Table of electron affinity and ionisation energy: films that contain antimony

The table below lists the electron affinity and ionisation energy of 7 films that contain antimony. I calculated all values with optB88-vdW in SIESTA 5.4.2. The structures used here had already been relaxed with PBEsol.

| crystal | crystal structure | film | electron affinity (eV) | ionisation energy (eV) |
|---|---|---|---|---|
| Al2B3SbN6(11-20) | – | 9 Å, Sb at the surface | 1.94 | 5.0 |
| TlSn2SbO6(010) | Amm2 | 5.8 Å | 3.00 | 5.6 |
| GaInSbAs(11-20) | P3m1 | 4.3 Å | 3.69 | 5.2 |
| GaInSbP(11-20) | R3m | 8.4 Å | 3.92 | 4.8 |
| Bi3SbTe5Se(010) | Cm | 8.6 Å | 4.26 | 4.9 |
| ZnSnSb2(110) | I-42d | 8.9 Å | 4.47 | 4.6 |
| AlIn2Sb2N(11-20) | P3m1 | 8.3 Å | 4.51 | 4.8 |

- The electron affinity and the ionisation energy tend to move in opposite directions: where the electron affinity is larger, the ionisation energy is mostly lower.
- Not every pair follows this. For TlSn2SbO6(010) the electron affinity is 3.00 eV and for Al2B3SbN6(11-20) it is 1.94 eV, so TlSn2SbO6(010) has the larger electron affinity, yet the ionisation energy of TlSn2SbO6(010), 5.6 eV, is higher than that of Al2B3SbN6(11-20), 5.0 eV.
- The ionisation energy ranges from 4.6 eV for ZnSnSb2(110) up to 5.6 eV for TlSn2SbO6(010).